### Computed maximum atomic spin moment and gap between filled and empty levels for point defects in crystals that contain zirconium

Below are the maximum atomic spin moment and gap between filled and empty levels of 9 point defects in crystals that contain zirconium. All values come from calculations with LDA in CP2K. Relaxation of the crystal structures had been done beforehand with PBEsol.

| crystal | crystal structure | defect | max. spin moment of an atom (μB) | gap between filled and empty levels (eV) |
|---|---|---|---|---|
| Zr3Si3N8 | R3 | N vacancy (next to 3 Si), cell of 27 atoms | 0.184 | 0.000 |
| ZrS2 | – | S vacancy, sheet, cell of 35 atoms | 0.000 | 0.000 |
| ZrZnO3 | R3c | Zr vacancy, cell of 39 atoms | 0.000 | 0.000 |
| ZrSi3Ge2N8 | Pm | N vacancy (site 1 of 8), cell of 41 atoms | 0.429 | 0.153 |
| ZrO2 | I4_1/amd | Zr vacancy, cell of 29 atoms | 0.661 | 0.179 |
| ZrTiPb2O6 | P4mm | V-doped, cell of 40 atoms | 0.951 | 0.334 |
| Zr3GeO8 | I-42m | V-doped, cell of 24 atoms | 1.150 | 0.426 |
| ZrTi2Pb3O9 | Pmm2 | Ag-doped, cell of 30 atoms | 0.329 | 0.480 |
| ZrSiO4 | Imm2 | 12.5% Sb, −1.5% biaxial strain in the (110) plane | 0.442 | 0.544 |

The gap between filled and empty levels and the maximum atomic spin moment tend to rise together: crystals with a larger gap between filled and empty levels mostly show a larger maximum atomic spin moment. Compare Ag-doped ZrTi2Pb3O9 and the Zr vacancy in ZrO2. Although the gap between filled and empty levels of Ag-doped ZrTi2Pb3O9 is larger (0.480 eV against 0.179 eV), its maximum atomic spin moment (0.329 μB) is smaller than the 0.661 μB of the Zr vacancy in ZrO2. Averaged over the 6 crystals that contain oxygen, the gap between filled and empty levels comes to 0.327 eV. For the others the mean is 0.051 eV.